### Results for films with (100) faces that contain oxygen: electron affinity and ionisation energy

We calculated electron affinity and ionisation energy for 11 films with (100) faces that contain oxygen with PBE in VASP, and the results are collected in the table below. Before these calculations, the structures were relaxed with a different method, PBEsol.

| crystal | crystal structure | film | electron affinity (eV) | ionisation energy (eV) |
|---|---|---|---|---|
| LaNbSi2O8(100) | I-4m2 | 3.4 Å | 5.3 | 6.681 |
| Ga2O3(100) | C2/m | 17.9 Å | 4.8 | 7.013 |
| RbNaLi2O2(100) | Pmn2_1 | 5.2 Å | 1.3 | 2.695 |
| SiO2(100) | rutile | 6.3 Å | 4.0 | 8.729 |
| HfTiO4(100) | C2/m | 15.1 Å | 3.7 | 5.943 |
| Li2ScInO4(100) | I-4m2 | 10.6 Å | 2.6 | 5.263 |
| ZrO2(100) | Pca2_1 | 7.9 Å | 3.6 | 7.293 |
| SrTiO3(100) | I4/mcm | 5.5 Å | 2.3 | 5.500 |
| HfO2(100) | P4_2/nmc | 8.9 Å | 1.8 | 5.080 |
| NbAlO4(100) | C2/m | 5.8 Å | 3.8 | 7.539 |
| SrCaO4(100) | I422 | 4.9 Å | 1.7 | 4.025 |

In most cases a higher ionisation energy goes along with a larger electron affinity. NbAlO4(100) goes against this: its ionisation energy is higher than that of LaNbSi2O8(100) (7.539 eV against 6.681 eV), yet its electron affinity is smaller (3.8 eV against 5.3 eV). LaNbSi2O8(100) comes out on top for electron affinity with 5.3 eV, while RbNaLi2O2(100) sits at the bottom with 1.3 eV.